The values below are calculated, not measured. They give the mean nearest-neighbour distance, minimum direct gap and lattice parameter c of 7 crystals of space group P-4, from r2SCAN runs in VASP.

```
crystal     mean nearest-neighbour distance (Å)  minimum direct gap (eV)    c (Å)
InCuSeS                                   2.391                      0.2  11.3979
CuBSeS                                    2.080                      1.8   9.3464
Zr3Si5C8                                  1.957                      0.7   9.0443
Hf3Si5C8                                  1.952                      0.8   9.0730
Ti3Si5C8                                  1.919                      1.3   8.9380
Zn4Si3GeN8                                1.827                      3.5   8.4135
Si3GeO8                                   1.627                      5.9   7.4226
```

Of all crystals here, Si3GeO8 has the largest minimum direct gap. Its value is 5.9 eV. The smallest minimum direct gap belongs to InCuSeS, with 0.2 eV. Crystals with a larger mean nearest-neighbour distance mostly have a smaller minimum direct gap. There are exceptions. Compare CuBSeS and Hf3Si5C8: mean nearest-neighbour distance 2.080 Å and 1.952 Å, minimum direct gap 1.8 eV and 0.8 eV. Here the crystal with the larger mean nearest-neighbour distance has the larger minimum direct gap, against the trend. In the series Ti3Si5C8 1.3 eV, Zr3Si5C8 0.7 eV, Hf3Si5C8 0.8 eV, one element moves down its group. The minimum direct gap does not change in one direction.